# Table of mean nearest-neighbour distance and density for crystals of space group P4_2/mmc

For 10 crystals of space group P4_2/mmc, we calculated the mean nearest-neighbour distance and density with PET-OMat-S, running UPET. Here is what came out. The mean atomic mass in the table follows from the formula alone, so no calculation was needed for it.

```
crystal,mean nearest-neighbour distance (Å),density (g/cm³),mean atomic mass (u)
ZrH,2.04,5.85,46
BaCaLuAsO6,2.09,6.62,52
NiSe,2.33,6.08,69
MnNi2Si,2.42,7.16,50
MnAlCo2,2.45,7.19,50
PdPtSi,2.48,11.64,110
GaAuPd2,2.68,12.53,120
MnPtSb,2.72,9.99,124
DyNiSb,2.80,8.46,114
MnInNiAu,2.81,11.04,106
```

At the top end of the mean nearest-neighbour distance column is MnInNiAu (2.81 Å), and at the bottom end is ZrH (2.04 Å). As a rough rule here, the higher the density, the larger the mean nearest-neighbour distance. The trend does not hold for PdPtSi compared with DyNiSb. With 11.64 g/cm³ against 8.46 g/cm³, PdPtSi has the higher density, but its mean nearest-neighbour distance of 2.48 Å is smaller than that of DyNiSb, which is 2.80 Å.